**Crystals that contain oxygen: maximum atomic spin moments**

Here we list maximum atomic spin moments for 16 crystals that contain oxygen. The calculations used RPBE and were run in GPAW 26.7.0. Before these calculations, all structures had been relaxed with PBEsol. The column for mean atomic mass is taken from the formula. No calculation was needed for it.

| crystal | mean atomic mass (u) | max. spin moment of an atom (μB) |
|---|---|---|
| VP2O7 (P2_1/c) | 22.49 | 1.01 |
| FePO3 (R3m) | 26.96 | 3.78 |
| Li3Ni3AgO8 (R-3m) | 28.85 | 0.62 |
| V2O3 (R-3c) | 29.98 | 1.03 |
| TiAlGa2O6 (R3) | 31.03 | 0.77 |
| Cr3SnO8 (C2/m) | 33.56 | 2.00 |
| TiGa3O6 (R3) | 35.30 | 0.71 |
| NbMoO5 (Amm2) | 38.41 | 0.55 |
| TiAl2BiO6 (R3) | 40.68 | 0.75 |
| ScTiSb2O6 (Pmm2) | 43.23 | 0.37 |
| ScMn2BiO6 (R3) | 45.98 | 3.90 |
| CuSnO3 (R3c) | 46.05 | 0.02 |
| BaYMn2O5 (P4/mmm) | 46.23 | 3.53 |
| Sr2HfRuO6 (C2/m) | 55.08 | 1.40 |
| BaFe2PbO6 (P4/mmm) | 55.22 | 2.94 |
| BaSrFeBiO6 (F-43m) | 58.58 | 2.54 |

The maximum atomic spin moment is largest for ScMn2BiO6 and smallest for CuSnO3. The values are 3.90 μB and 0.02 μB. In this table, the mean atomic mass says little about the maximum atomic spin moment.

The 3 crystals that contain iron have a mean maximum atomic spin moment of 3.09 μB. The others have a mean of 1.28 μB. A similar mean atomic mass does not mean a similar maximum atomic spin moment. ScMn2BiO6 and CuSnO3 have 45.98 u and 46.05 u, but 3.90 μB and 0.02 μB.